## Maximum gap near the Fermi level, distance to the site's neighbours and substitution energy of point defects in crystals that contain sulfur

Below are calculated values of maximum gap near the Fermi level, distance to the site's neighbours and substitution energy for 12 point defects in crystals that contain sulfur. The calculations used PBEsol in the unnamed plane-wave code.

```
crystal     crystal structure                                                               defect  max. gap near the Fermi level (eV)  mean distance to neighbours (Å)  substitution energy (eV)
PtS                  P4_2/mmc  P-doped, −0.75% biaxial strain in the (001) plane, cell of 32 atoms                                0.56                             2.29                       0.6
Cu2SiS3                    Cc                                           Sn-doped, cell of 36 atoms                                0.65                             2.44                       0.9
Zn3Cd2Se4S                R3m                                           Mg-doped, cell of 40 atoms                                0.81                             2.48                      -1.5
Zn2Cd2SeS3                R3m                                           In-doped, cell of 32 atoms                                0.83                             2.54                       1.0
Zn3HgS4                    Pm    As-doped, +2% biaxial strain in the (010) plane, cell of 32 atoms                                0.87                             2.40                       2.4
CdS                  wurtzite                                           Br-doped, cell of 48 atoms                                1.05                             2.84                       0.7
ZnS                       R3m                                           Bi-doped, cell of 30 atoms                                1.12                             2.76                       3.0
BaTiS4                   C2/c                                           Zr-doped, cell of 48 atoms                                1.29                             2.56                      -0.5
Ga2Se2S                  Imm2                                           As-doped, cell of 45 atoms                                1.33                             2.42                       1.6
MgCu2SiS4              Pmn2_1                                           In-doped, cell of 32 atoms                                1.57                             2.44                       1.2
ZnAg2SiS4                  Pc                                           Se-doped, cell of 32 atoms                                1.59                             2.49                       0.4
GeS2                     Fdd2                                           Si-doped, cell of 36 atoms                                2.32                             2.14                      -1.0
```

Si-doped GeS2 has the largest maximum gap near the Fermi level in the table, at 2.32 eV. P-doped PtS has the smallest, at 0.56 eV. These data show no clear trend of maximum gap near the Fermi level with substitution energy.

The energies given are for neutral defects. Atoms are taken from or returned to the pure elements.